For 10 crystals of four elements, the elastic constant C11 and Debye temperature were computed with PET-OMat-S using UPET 0.3.1, and the results are collected in the following table.

```
crystal,structure,C11 (GPa),elastic Debye temperature (K)
Hf2TiCN2,P-3m1,459,570
HfTaAlN3,P3m1,386,501
LaLuAl2O6,P-3m1,213,477
ZrVMnOs,F-43m,366,365
Al3CoPtIr,P4mm,264,325
MgCdC2S6,R-3,91,302
YFeBi2O6,R3,167,292
Zn3PtTeSe3,P4/mmm,133,248
InHgPSe,R3m,78,204
ZrHfAlPt,F-43m,136,89
```

The elastic constants C11 range from 78 GPa for InHgPSe to 459 GPa for Hf2TiCN2. In general, the Debye temperature is higher where the elastic constant C11 is higher. This does not hold for ZrHfAlPt compared with MgCdC2S6. With a higher elastic constant C11, 136 GPa versus 91 GPa, ZrHfAlPt nonetheless has a lower Debye temperature, 89 K versus 302 K. For the subset of 3 crystals that contain hafnium, the average elastic constant C11 amounts to 327 GPa, whereas the other crystals average 187 GPa.

Calculations of this kind do not show whether all of these crystals can be made, and some of them exist only on paper.